## Crystals of space group Fd-3m and their calculated lattice parameter a and density

For 14 crystals of space group Fd-3m, the following table gives the lattice parameter a and density as calculated with LDA in the unnamed code. The mean atomic mass in the table is not a result of the calculations but follows from the formula.

```
crystal  a (Å)  mean atomic mass (u)  density (g/cm³)
TiO2      8.27                  26.6            1.875
FeNiS2    9.30                  44.7            5.898
MnNiS2    9.43                  44.4            5.633
MgNiS2    9.77                  36.8            4.189
CdNiS2    9.95                  58.8            6.350
Y2Ru2O7   9.98                  44.7            6.570
Y2Pt2O7  10.05                  61.8            8.891
SnS2     10.25                  60.9            4.516
Y2Hf2O7  10.31                  58.8            7.832
TiTe2    10.69                 101.0            6.584
SnSe2    10.70                  92.2            6.007
PtTe2    10.99                 150.1            9.023
HfTe2    11.12                 144.6            8.381
SnTe2    11.24                 124.6            6.998
```

The lattice parameter a ranges from 8.27 Å for TiO2 to 11.24 Å for SnTe2. The table shows a general tendency for the mean atomic mass to increase along with the lattice parameter a, although not in every case. The tendency does not hold for MgNiS2 and FeNiS2. With 9.77 Å against 9.30 Å, MgNiS2 has the larger lattice parameter a, yet its mean atomic mass is lower: 36.8 u against 44.7 u. The same happens for Y2Hf2O7 and Y2Pt2O7. Here Y2Hf2O7 has the larger lattice parameter a of the two, 10.31 Å against 10.05 Å for Y2Pt2O7, and yet its mean atomic mass is lower, at 58.8 u compared with 61.8 u.